Using the unnamed code and r2SCAN, we calculated the distance to the site's neighbours and change in volume per atom for 8 tin-doped crystals, and the table shows the results.

| crystal | crystal structure | defect | mean distance to neighbours (Å) | change in volume (%) |
|---|---|---|---|---|
| Ti2CuSb3 | P-4m2 | Sn-doped, cell of 24 atoms | 2.9086 | 0.18 |
| La4BiSb | I4mm | Sn-doped, cell of 30 atoms | 3.4092 | 0.41 |
| Ti5Al2C3 | R-3m | Sn-doped, cell of 40 atoms | 2.9960 | 0.63 |
| Ag | P6_3/mmc | Sn-doped, cell of 36 atoms | 2.9444 | 0.74 |
| Al6Ga2P3N5 | R3m | Sn-doped, cell of 48 atoms | 2.4736 | 1.24 |
| In2AsP | R3m | Sn-doped, cell of 28 atoms | 2.7435 | 1.67 |
| TiFe4Si3 | P4/mmm | Sn-doped, cell of 32 atoms | 2.4702 | 2.76 |
| Cr3Si | Pm-3n | Sn-doped, cell of 32 atoms | 2.6949 | 2.99 |

A larger change in volume per atom mostly comes with a smaller distance to the site's neighbours. The trend does not hold for Sn-doped Ti5Al2C3 and Sn-doped Ti2CuSb3. With 0.63 % against 0.18 %, Sn-doped Ti5Al2C3 is the one whose change in volume per atom is larger, but its distance to the site's neighbours is larger (2.9960 Å against 2.9086 Å). Sn-doped La4BiSb has the largest distance to the site's neighbours in the table, at 3.4092 Å, and Sn-doped TiFe4Si3 the smallest, at 2.4702 Å.